**Values of change in volume per atom, distance to the site's neighbours, density of states near the Fermi level and substitution energy in gallium-doped crystals**

The table lists the change in volume per atom, distance to the site's neighbours, density of states near the Fermi level and substitution energy of 11 gallium-doped crystals. All values come from calculations with r2SCAN in VASP.

```
crystal	crystal structure	defect	change in volume (%)	mean distance to neighbours (Å)	DOS within 0.4 eV of the Fermi level (states/eV per atom)	substitution energy (eV)
IrO2	rutile	Ga-doped, cell of 24 atoms	-0.82	1.973	0.5	-2.7
Ti2NbAl9	C2/m	Ga-doped, cell of 36 atoms	-0.14	2.812	0.3	0.1
MnCo2Si	Heusler	Ga-doped, cell of 32 atoms	0.51	2.468	0.3	0.9
ScB2	P6/mmm	Ga-doped, cell of 24 atoms	4.88	2.010	0.3	2.3
AlAg	Pm	Ga-doped, cell of 32 atoms	0.14	2.854	0.3	0.2
Co9S8	Fm-3m	Ga-doped, cell of 34 atoms	4.08	2.474	0.5	1.6
AuPt3	Cmmm	Ga-doped, cell of 32 atoms	-0.66	2.769	1.0	-2.0
VB2	P6/mmm	Ga-doped, cell of 24 atoms	5.84	1.931	0.4	4.3
HgPt3	Cu3Au type	Ga-doped, cell of 32 atoms	-1.05	2.779	0.8	-1.8
RuSi	CsCl type	Ga-doped, cell of 32 atoms	0.35	2.569	0.1	0.1
Li2CdAu	Heusler	Ga-doped, cell of 32 atoms	-0.79	2.664	0.3	0.1
```

In most pairs of crystals, the one with the larger change in volume per atom also has the higher substitution energy. Ga-doped IrO2 runs against this trend. Its change in volume per atom is larger than that of Ga-doped HgPt3 (-0.82 % against -1.05 %), yet its substitution energy is lower (-2.7 eV against -1.8 eV). The table places Ga-doped VB2 at the top in substitution energy with 4.3 eV and Ga-doped IrO2 at the bottom with -2.7 eV.

The defect energies apply to neutral defects, with atoms exchanged with the pure elements.